In the following table, 16 point defects in crystals that contain niobium are compared by their change in volume per atom and substitution energy. These values come from calculations with PBE in VASP.

```
crystal	crystal structure	defect	change in volume (%)	substitution energy (eV)
ScNbB4	Pmmm	S-doped, cell of 24 atoms	3.109	3.756
Ta3NbC4	Cmmm	P-doped, cell of 32 atoms	2.897	1.781
Nb4FeSi	P4/mcc	Sn-doped, cell of 24 atoms	2.867	2.135
ZrNbO4	P-4m2	F-doped, cell of 24 atoms	2.805	0.857
TaNbC2	P-6m2	S-doped, cell of 32 atoms	2.590	1.264
Sc2Nb2BC	Cm	S-doped, cell of 24 atoms	2.403	-1.149
Li2TaNbO6	R3	Pd-doped, cell of 40 atoms	2.126	5.373
TaNb3N4	P-6m2	Sn-doped, cell of 32 atoms	1.457	5.179
HfTaNbC3	P3m1	Zr-doped, cell of 24 atoms	1.144	-0.678
Nb4PC2S	P-6m2	O-doped, +2.4% biaxial strain in the (0001) plane, cell of 32 atoms	0.412	-1.037
ZrNbN2	P-3m1	C-doped, cell of 32 atoms	0.238	0.948
NbAl10W	P312	Ta-doped, cell of 48 atoms	-0.007	0.288
NaNbWO6	R3	V-doped, cell of 36 atoms	-0.325	1.816
NaLiNb2O6	R3	W-doped, cell of 40 atoms	-0.543	2.592
NbC	zinc blende	Al-doped, cell of 32 atoms	-0.697	0.827
SrNbRu2Si2	P4mm	W-doped, cell of 24 atoms	-1.428	1.591
```

No clear tendency links the change in volume per atom to the substitution energy in these results. If the table is split, the 6 crystals that contain carbon give a mean substitution energy of 0.168 eV, and the remaining crystals give 2.454 eV.